For 9 crystals that contain titanium, the Debye temperature, density of states near the Fermi level and elastic constant C11 were calculated with PBEsol using VASP, and the results are collected in the table below.

```
crystal            elastic Debye temperature (K)  DOS within 0.2 eV of the Fermi level (states/eV per atom)  C11 (GPa)
ZrTiN2 (P4/mmm)                            773.5                                                      0.406      496.6
TiAl2Ru3 (P-3m1)                           513.4                                                      0.599      380.6
Ti2PtMo (Heusler)                          404.5                                                      0.372      377.1
TiW2CN2 (P-6m2)                            705.4                                                      0.247      717.5
TiRh7 (Fm-3m)                              519.4                                                      0.856      436.6
TiCu (P4/nmm)                              442.6                                                      0.598      197.2
TiTa3C4 (P4/mmm)                           637.2                                                      0.325      613.8
Ti3Co4Cu (R-3m)                            335.6                                                      0.776      302.2
TiAlN2 (P4/mmm)                           1019.7                                                      0.247      579.6
```

The highest elastic constant C11 in the table belongs to TiW2CN2, at 717.5 GPa, and the lowest to TiCu, at 197.2 GPa. As a rule, though not in every case, the elastic constant C11 is higher where the Debye temperature is higher. For ZrTiN2 and TiTa3C4 the pattern is reversed: ZrTiN2 has the higher Debye temperature (773.5 K vs 637.2 K) but the lower elastic constant C11 (496.6 GPa vs 613.8 GPa). Averaged over the 3 crystals that contain nitrogen, the elastic constant C11 is 597.9 GPa. The remaining crystals average 384.6 GPa.